Table of maximum shift of a host atom, density of states near the Fermi level and defect formation energy for point defects in crystals that contain zirconium

We calculated the maximum shift of a host atom, density of states near the Fermi level and defect formation energy of 10 point defects in crystals that contain zirconium with PBE. The runs were done in VASP. The table shows the results.

| crystal | crystal structure | defect | max. shift of a host atom (Å) | DOS within 0.4 eV of the Fermi level (states/eV per atom) | defect formation energy (eV) |
|---|---|---|---|---|---|
| ZrAs | P6_3/mmc | As-on-Zr antisite, cell of 32 atoms | 0.123 | 0.376 | 5.7 |
| ZrTi2H3 | Ama2 | Ti-on-Zr antisite, cell of 24 atoms | 0.125 | 0.665 | 0.1 |
| Zr | hcp | Zr interstitial, cell of 37 atoms | 0.424 | 1.120 | 3.3 |
| ZrSnTe | P4/nmm | Zr interstitial, cell of 25 atoms | 0.363 | 0.520 | 3.9 |
| ZrTiSi2 | Pmn2_1 | Zr interstitial, cell of 33 atoms | 3.064 | 0.429 | 4.6 |
| ZrW2 | cubic Laves | W-on-Zr antisite, cell of 24 atoms | 0.020 | 0.497 | 1.3 |
| ZrSnSe4 | Imma | Zr-on-Sn antisite, cell of 24 atoms | 0.113 | 0.258 | -3.3 |
| ZrTi3Si8 | C222 | Si vacancy (site 1 of 3), cell of 23 atoms | 0.117 | 0.521 | 2.5 |
| ZrTiN2 | Amm2 | Ti vacancy (site 1 of 3), cell of 23 atoms | 0.129 | 0.334 | 2.5 |
| Zr3O | P6_322 | O interstitial, cell of 25 atoms | 0.027 | 0.626 | -5.3 |

- The maximum shift of a host atom ranges from 0.020 Å for the W-on-Zr antisite in ZrW2 to 3.064 Å for the Zr interstitial in ZrTiSi2.
- Crystals with a larger maximum shift of a host atom mostly have a higher defect formation energy.
- Compare the Zr interstitial in Zr and the As-on-Zr antisite in ZrAs. The Zr interstitial in Zr has a larger maximum shift of a host atom, 0.424 Å against 0.123 Å. Yet its defect formation energy is lower, 3.3 eV against 5.7 eV.
- The trend likewise fails for the Ti-on-Zr antisite in ZrTi2H3 and the Si vacancy in ZrTi3Si8. With 0.125 Å, the Ti-on-Zr antisite in ZrTi2H3 has a larger maximum shift of a host atom than the Si vacancy in ZrTi3Si8 at 0.117 Å. But the Ti-on-Zr antisite in ZrTi2H3 has a lower defect formation energy: 0.1 eV against 2.5 eV.
- Compare the As-on-Zr antisite in ZrAs (maximum shift of a host atom 0.123 Å) with the Ti-on-Zr antisite in ZrTi2H3 (maximum shift of a host atom 0.125 Å). The maximum shift of a host atom is nearly the same. The defect formation energy is not: 5.7 eV against 0.1 eV.

We treat neutral defects only. The energies assume exchange of atoms with the pure elements.